Comparing formation energy and mean nearest-neighbour distance across crystals of space group Imm2 that contain tin

Below, the table shows the formation energy and mean nearest-neighbour distance of 16 crystals of space group Imm2 that contain tin, as we calculate them with PET-MAD-S 1.6 in UPET 0.3.1. We obtain the mean atomic mass from the formula, not from the calculations.

| crystal | mean atomic mass (u) | formation energy (eV/atom) | mean nearest-neighbour distance (Å) |
|---|---|---|---|
| GeSn5Pb4 | 149.5 | 0.12 | 2.83 |
| Au2SnTe3 | 149.2 | -0.08 | 2.73 |
| La3Ag2Au2Sn4 | 136.5 | -0.71 | 2.94 |
| Au2SnSe3 | 124.9 | -0.10 | 2.53 |
| SnPb4SeS4 | 115.5 | -0.64 | 2.97 |
| SnPb2SeS2 | 112.7 | -0.60 | 2.95 |
| Sn5Te2Se2S | 103.9 | -0.34 | 2.92 |
| WSnTe2S2 | 103.6 | -0.38 | 2.57 |
| Au2SnS3 | 101.5 | -0.13 | 2.41 |
| GeSn4C | 93.2 | 0.51 | 2.49 |
| Si2GeSn3 | 80.8 | 0.13 | 2.57 |
| Ge9Sn | 77.2 | 0.02 | 2.48 |
| Si5Ge3Sn2 | 59.6 | 0.09 | 2.44 |
| Be4SnSe4S | 50.3 | -0.73 | 2.27 |
| Mg6SiGeSn | 40.6 | -0.26 | 2.77 |
| GeSnC14 | 22.5 | 1.02 | 1.60 |

As a rule, the table shows a higher mean atomic mass for crystals whose mean nearest-neighbour distance is larger. The trend breaks for Mg6SiGeSn and Au2SnS3. Although the mean nearest-neighbour distance of Mg6SiGeSn is larger (2.77 Å, compared with 2.41 Å for Au2SnS3), the mean atomic mass of Mg6SiGeSn is lower (40.6 u, compared with 101.5 u). The series Au2SnS3 2.41 Å, Au2SnSe3 2.53 Å, Au2SnTe3 2.73 Å replaces one element by the next one down its group, and each step raises the mean nearest-neighbour distance.